Table of volume per atom and density for crystals that contain bismuth

For 9 crystals that contain bismuth, this entry gives volume per atom and density as obtained from PET-MAD-S 1.6 calculations in UPET 0.3.1. Unlike the other columns, the mean atomic mass requires no calculation beyond the formula.

| crystal | structure | volume per atom (Å³) | density (g/cm³) | mean atomic mass (u) |
|---|---|---|---|---|
| Pb11Bi | Pmm2 | 31.43 | 10.956 | 207.35 |
| InAu4Bi | R3 | 20.91 | 14.712 | 185.28 |
| InAu4Pd2Bi | P4/mmm | 18.52 | 14.842 | 165.56 |
| In2BiSb | R3m | 36.59 | 6.358 | 140.09 |
| GaBi | P4/mmm | 26.11 | 8.863 | 139.35 |
| Ni2BiAs | P-6m2 | 16.68 | 9.986 | 100.32 |
| Bi2SO2 | Pnnm | 17.92 | 8.934 | 96.40 |
| Sr2Bi2BrClO4 | Amm2 | 20.74 | 6.185 | 77.25 |
| MgBi2O5 | Cmcm | 15.53 | 6.979 | 65.28 |

In2BiSb shows the largest volume per atom in the table (36.59 Å³), while MgBi2O5 shows the smallest (15.53 Å³). Crystals with a larger volume per atom tend to have a higher mean atomic mass as well. Compared with InAu4Bi, In2BiSb has a larger volume per atom, 36.59 Å³ against 20.91 Å³. Even so, its mean atomic mass of 140.09 u is lower than that of InAu4Bi, 185.28 u. InAu4Bi and Sr2Bi2BrClO4 have nearly the same volume per atom, 20.91 Å³ and 20.74 Å³, but clearly different mean atomic masses, 185.28 u and 77.25 u. The 3 crystals that contain oxygen have a mean volume per atom of 18.06 Å³. The others average 25.04 Å³.